Calculated substitution energy, distance to the site's neighbours and change in volume per atom for point defects in crystals that contain boron

This table lists the substitution energy, distance to the site's neighbours and change in volume per atom of 16 point defects in crystals that contain boron, as calculated with PET-OMat-S in UPET 0.3.1.

| crystal | crystal structure | defect | substitution energy (eV) | mean distance to neighbours (Å) | change in volume (%) |
|---|---|---|---|---|---|
| W2B | I4/mcm | Mo-doped, −2% biaxial strain in the (001) plane, cell of 24 atoms | -0.17 | 2.75 | -0.1 |
| ZrHf2BC2 | P3m1 | Ta-doped, cell of 24 atoms | -0.13 | 2.32 | -1.6 |
| Ga2InBP4 | P3m1 | Pb-doped, cell of 32 atoms | 1.18 | 2.59 | 0.8 |
| ThWB4 | Cmmm | Mo-doped, cell of 24 atoms | -0.33 | 2.45 | -0.1 |
| CoNiB2 | C2/m | Cu-doped, cell of 24 atoms | 1.24 | 2.20 | 0.8 |
| Be2B | antifluorite | Si-doped, cell of 48 atoms | -0.88 | 2.01 | 1.1 |
| Mo5SiB2 | I4/mcm | Zn-doped, cell of 32 atoms | 1.57 | 2.64 | 0.4 |
| AlBN2 | P3m1 | Zn-doped, cell of 36 atoms | 3.77 | 1.94 | 1.0 |
| BPO4 | I-4 | Cd-doped, cell of 30 atoms | 5.01 | 2.11 | 15.7 |
| InBO3 | R-3c | Hg-doped, cell of 40 atoms | 9.15 | 2.06 | 4.8 |
| InBP2 | R3m | Zn-doped, cell of 28 atoms | -0.88 | 2.32 | -2.9 |
| MgHfB4 | Pmmm | Ag-doped, cell of 24 atoms | 2.32 | 2.56 | 0.5 |
| LaNiBN | P4/nmm | Al-doped, cell of 32 atoms | 0.37 | 2.26 | 1.3 |
| GaBSb2 | R3m | Sn-doped, cell of 28 atoms | -0.15 | 2.47 | -0.6 |
| LaB6 | Pm-3m | Al-doped, cell of 28 atoms | 3.55 | 2.01 | 5.6 |
| AlGaB2N4 | Cm | In-doped, cell of 32 atoms | 2.96 | 2.03 | 2.7 |

Of all entries, Cd-doped BPO4 has the largest change in volume per atom, at 15.7 %, and Zn-doped InBP2 the smallest, at -2.9 %. Substitution energy and change in volume per atom tend to rise together here: a larger change in volume per atom mostly comes with a higher substitution energy. Si-doped Be2B and Zn-doped Mo5SiB2 go against this tendency. The change in volume per atom of Si-doped Be2B is larger (1.1 % against 0.4 %), but its substitution energy is lower (-0.88 eV against 1.57 eV).

All defects are taken as neutral, with energies referred to atoms exchanged with the pure elements.